For 12 crystals of four elements, the band gap and effective hole mass were calculated with r2SCAN using GPAW. The results are tabulated below. Mean atomic masses were taken from the chemical formulas, not from the calculations.

\begin{tabular}{lrrr}
\hline
crystal & band gap (eV) & hole mass (mₑ) & mean atomic mass (u) \\
\hline
AlIn3Ag4Te8 (C2) & 0.76 & 0.2 & 114 \\
InAg2BSe4 (I-4) & 0.92 & 0.7 & 82 \\
Mg3HgTe2S2 (P3m1) & 1.05 & 0.3 & 74 \\
Al2CuAsSe2 (I-4m2) & 1.14 & 0.4 & 58 \\
NbSi2BiO8 (I-4m2) & 1.14 & 0.6 & 41 \\
ZnGa4CdSe8 (C2) & 1.95 & 0.4 & 78 \\
Be3CdSeS3 (Amm2) & 2.04 & 0.5 & 39 \\
NaPCO (R3m) & 2.91 & 1.3 & 20 \\
ZrHf2TiO8 (Pmm2) & 3.07 & 1.6 & 52 \\
Rb2Li2SeS (Pmm2) & 3.11 & 1.1 & 49 \\
KAs4ClO6 (P6/mmm) & 3.93 & 1.4 & 39 \\
BaSr2Hf3O9 (P4/mmm) & 4.23 & 1.3 & 66 \\
\hline
\end{tabular}

A larger effective hole mass tended to go with a larger band gap. An exception appeared between InAg2BSe4 and ZnGa4CdSe8. The effective hole mass was 0.7 mₑ for InAg2BSe4 and 0.4 mₑ for ZnGa4CdSe8, but the band gap was 0.92 eV and 1.95 eV, so the band gap of InAg2BSe4 was smaller.